For 11 crystals that contain sodium, the formation energy, band gap and volume per atom were calculated with PBE+D3(BJ) in GPAW. The values are given below. Unlike the other columns, the mean atomic mass is fixed by the formula.

\begin{tabular}{lrrrr}
\hline
crystal & mean atomic mass (u) & formation energy (eV/atom) & band gap (eV) & volume per atom (Å³) \\
\hline
NaBF4 (Cmcm) & 18.30 & -2.956 & 8.0 & 12.05 \\
NaH (rock salt) & 12.00 & -0.263 & 3.9 & 13.07 \\
Na4SrS2F2 (P4/mmm) & 31.30 & -1.846 & 1.8 & 25.22 \\
Na2Cd3Se4 (P-43m) & 77.68 & -0.680 & 1.0 & 27.66 \\
NaBiAsBr (R3m) & 96.70 & -0.772 & 0.8 & 27.72 \\
NaGaSeS (P3m1) & 50.94 & -0.273 & 0.0 & 25.41 \\
NaGe3 (Cu3Au type) & 60.22 & 0.056 & 0.0 & 18.84 \\
NaZn3 (Cu3Au type) & 54.78 & 0.133 & 0.0 & 16.80 \\
Na2ZnSiSe4 (P-3m1) & 56.92 & -0.349 & 0.0 & 24.09 \\
Na4Ga4Se7S (P3m1) & 59.73 & -0.157 & 0.0 & 25.42 \\
Na2Ga2TeSe3 (P3m1) & 68.74 & -0.608 & 0.0 & 24.64 \\
\hline
\end{tabular}

The volume per atom ranges from 12.05 Å³ for NaBF4 to 27.72 Å³ for NaBiAsBr. As a rule, the volume per atom rises with the mean atomic mass in this table. NaGe3 and NaGaSeS run against this. NaGe3 has the higher mean atomic mass (60.22 u against 50.94 u), but its volume per atom, 18.84 Å³, is smaller than the 25.41 Å³ of NaGaSeS. For NaGe3 and Na4Ga4Se7S, the mean atomic masses nearly coincide at 60.22 u and 59.73 u, whereas the volume per atom is 18.84 Å³ for NaGe3 and 25.42 Å³ for Na4Ga4Se7S. Mean volume per atom: 25.44 Å³ for the 5 crystals that contain selenium, 18.95 Å³ for all others.